Collected below are the electronic permittivity, basal-plane lattice thermal conductivity at 300 K and minimum optical phonon frequency of 6 crystals of space group R-3m that contain nitrogen, obtained from PBEsol calculations carried out with the unnamed code.

```
crystal     electronic relative permittivity  basal-plane lattice thermal conductivity at 300 K (W/(m K))  min. optical phonon at Γ (cm⁻¹)
Al4GaN5                                 5.62                                                           26                            135.1
Si3Ge3N8                                6.10                                                           47                            144.9
SiGe5N8                                 6.62                                                           48                            149.7
Ge5SnN8                                 7.25                                                           31                            121.2
Sc2AlIn2N5                              8.90                                                            9                             94.4
Zr3Ge3N8                                9.41                                                            5                             92.0
```

The electronic permittivity ranges from 5.62 for Al4GaN5 to 9.41 for Zr3Ge3N8. Where the electronic permittivity is higher, the minimum optical phonon frequency is usually lower. A comparison of SiGe5N8 with Al4GaN5 runs the other way. With 6.62 against 5.62, the electronic permittivity of SiGe5N8 is higher, while its minimum optical phonon frequency, 149.7 cm⁻¹ against 135.1 cm⁻¹, is higher.